# Values of band gap, work function, density of states near the Fermi level and mean nearest-neighbour distance for films that contain zinc

Here you'll find 7 films that contain zinc. For each, the band gap, work function, density of states near the Fermi level and mean nearest-neighbour distance were calculated with r2SCAN in the unnamed plane-wave code.

\begin{tabular}{lrrrrrr}
\hline
crystal & crystal structure & film & band gap (eV) & work function (eV) & DOS within 0.2 eV of the Fermi level (states/eV per atom) & mean nearest-neighbour distance (Å) \\
\hline
ZnNiSe2(11-20) & R-3m & 7.2 Å & 0.0 & 4.76 & 0.725 & 2.4035 \\
ZnGaCuIr(100) & – & 10 Å, Cu at the surface & 0.0 & 4.53 & 0.315 & 2.5392 \\
Zn2Al21Ag5(11-20) & – & 10 Å, Zn at the surface & 0.0 & 4.13 & 0.438 & 2.7211 \\
Hf4ZnCuPt2(110) & – & 9 Å, Zn at the surface & 0.0 & 4.25 & 0.885 & 2.7660 \\
Ti2ZnSn(110) & Pmmm & 9.5 Å & 0.0 & 4.24 & 0.979 & 2.8004 \\
Y2ZnPt(110) & P4/mmm & 5.0 Å & 0.0 & 3.33 & 0.856 & 2.8422 \\
Zr6ZnSb2(10-10) & P-62m & 19.8 Å & 0.0 & 3.65 & 0.796 & 2.8517 \\
\hline
\end{tabular}

Zr6ZnSb2(10-10) comes out on top for mean nearest-neighbour distance with 2.8517 Å, while ZnNiSe2(11-20) sits at the bottom with 2.4035 Å. In most cases, the crystals with a larger mean nearest-neighbour distance show a smaller work function. Hf4ZnCuPt2(110) and Zn2Al21Ag5(11-20) go against the trend. With 2.7660 Å against 2.7211 Å, Hf4ZnCuPt2(110) has the larger mean nearest-neighbour distance, yet its work function of 4.25 eV is larger than the 4.13 eV of Zn2Al21Ag5(11-20).